**Density, volume per atom and formation energy across crystals that contain niobium**

Here are calculated density, volume per atom and formation energy for 7 crystals that contain niobium. The calculations were done with r2SCAN+rVV10 in the unnamed code. The mean atomic mass needs no calculation and follows directly from each formula.

```
crystal     structure  density (g/cm³)  volume per atom (Å³)  formation energy (eV/atom)  mean atomic mass (u)
Nb2Co3Mo         R-3m             9.43                 13.46                       0.016                    76
Nb6CoRh         P-4m2             9.05                 16.49                      −0.163                    90
NbSi6C7           R3m             3.78                 10.85                      −0.223                    25
NbW3Te4Se4       P3m1             8.66                 23.49                      −0.414                   123
Nb4Te5S3           Cm             6.19                 24.70                      −0.817                    92
NbMo3S8          Imm2             4.80                 18.36                      −1.115                    53
Sr3MgNb2O9      P-3m1             5.36                 12.73                      −3.271                    41
```

Where the mean atomic mass is higher, the volume per atom is usually larger too. One exception is Nb2Co3Mo: its mean atomic mass is higher than that of NbMo3S8 (76 u against 53 u), yet its volume per atom is smaller (13.46 Å³ against 18.36 Å³). Of all entries, Nb4Te5S3 has the largest volume per atom, at 24.70 Å³, and NbSi6C7 has the smallest, at 10.85 Å³.